### Effective hole mass and effective electron mass across crystals that contain phosphorus

Values for effective hole mass and effective electron mass of 18 crystals that contain phosphorus come from PBE calculations run in SIESTA. The structures were relaxed with PBEsol beforehand. Only the mean atomic mass is not a calculated value. It follows from the formula.

```json
[
  {"crystal": "Al2GaIn4P7", "structure": "R3m", "hole mass (mₑ)": 0.24, "mean atomic mass (u)": 57.13, "electron mass (mₑ)": 0.137},
  {"crystal": "Y2AlGaP4", "structure": "Cm", "hole mass (mₑ)": 1.24, "mean atomic mass (u)": 49.80, "electron mass (mₑ)": 0.189},
  {"crystal": "AlGaSbP", "structure": "R3m", "hole mass (mₑ)": 0.16, "mean atomic mass (u)": 62.36, "electron mass (mₑ)": 0.304},
  {"crystal": "Ga2InP3", "structure": "P3m1", "hole mass (mₑ)": 0.21, "mean atomic mass (u)": 57.86, "electron mass (mₑ)": 0.101},
  {"crystal": "Mg2Be4P3N", "structure": "Cm", "hole mass (mₑ)": 0.38, "mean atomic mass (u)": 19.16, "electron mass (mₑ)": 0.481},
  {"crystal": "Ga5BP6", "structure": "Cm", "hole mass (mₑ)": 0.25, "mean atomic mass (u)": 45.44, "electron mass (mₑ)": 0.307},
  {"crystal": "Al3In3SbAs3P2", "structure": "P31m", "hole mass (mₑ)": 0.18, "mean atomic mass (u)": 69.49, "electron mass (mₑ)": 0.081},
  {"crystal": "Mg3AsP", "structure": "Cmme", "hole mass (mₑ)": 0.47, "mean atomic mass (u)": 35.76, "electron mass (mₑ)": 0.278},
  {"crystal": "LiHgPO4", "structure": "Pnma", "hole mass (mₑ)": 1.81, "mean atomic mass (u)": 43.21, "electron mass (mₑ)": 0.418},
  {"crystal": "Al6GaP7", "structure": "R3m", "hole mass (mₑ)": 0.35, "mean atomic mass (u)": 32.03, "electron mass (mₑ)": 0.334},
  {"crystal": "Al2InAsP2", "structure": "Imm2", "hole mass (mₑ)": 0.26, "mean atomic mass (u)": 50.94, "electron mass (mₑ)": 0.337},
  {"crystal": "Al6AsP5", "structure": "Pm", "hole mass (mₑ)": 0.33, "mean atomic mass (u)": 32.64, "electron mass (mₑ)": 0.315},
  {"crystal": "Al3Ga2As4P", "structure": "I-4m2", "hole mass (mₑ)": 0.21, "mean atomic mass (u)": 55.11, "electron mass (mₑ)": 0.161},
  {"crystal": "B3PC6N2", "structure": "P1", "hole mass (mₑ)": 0.38, "mean atomic mass (u)": 13.62, "electron mass (mₑ)": 0.426},
  {"crystal": "B3P2C6N", "structure": "P1", "hole mass (mₑ)": 0.38, "mean atomic mass (u)": 15.04, "electron mass (mₑ)": 0.824},
  {"crystal": "Ga3In2As3P2", "structure": "Cm", "hole mass (mₑ)": 0.10, "mean atomic mass (u)": 72.55, "electron mass (mₑ)": 0.044},
  {"crystal": "AlIn4As3P2", "structure": "C2", "hole mass (mₑ)": 0.12, "mean atomic mass (u)": 77.30, "electron mass (mₑ)": 0.049},
  {"crystal": "AlGa7As6P2", "structure": "Cm", "hole mass (mₑ)": 0.14, "mean atomic mass (u)": 64.16, "electron mass (mₑ)": 0.074}
]
```

LiHgPO4 has the largest effective hole mass (1.81 mₑ), Ga3In2As3P2 the smallest (0.10 mₑ). A larger effective hole mass usually goes with a lower mean atomic mass. Y2AlGaP4 and Al6GaP7 go against this: Y2AlGaP4 has the larger effective hole mass (1.24 mₑ vs 0.35 mₑ), yet its mean atomic mass is higher (49.80 u vs 32.03 u). LiHgPO4 and Mg2Be4P3N also break the trend: LiHgPO4 has the larger effective hole mass (1.81 mₑ against 0.38 mₑ), yet its mean atomic mass is higher (43.21 u against 19.16 u).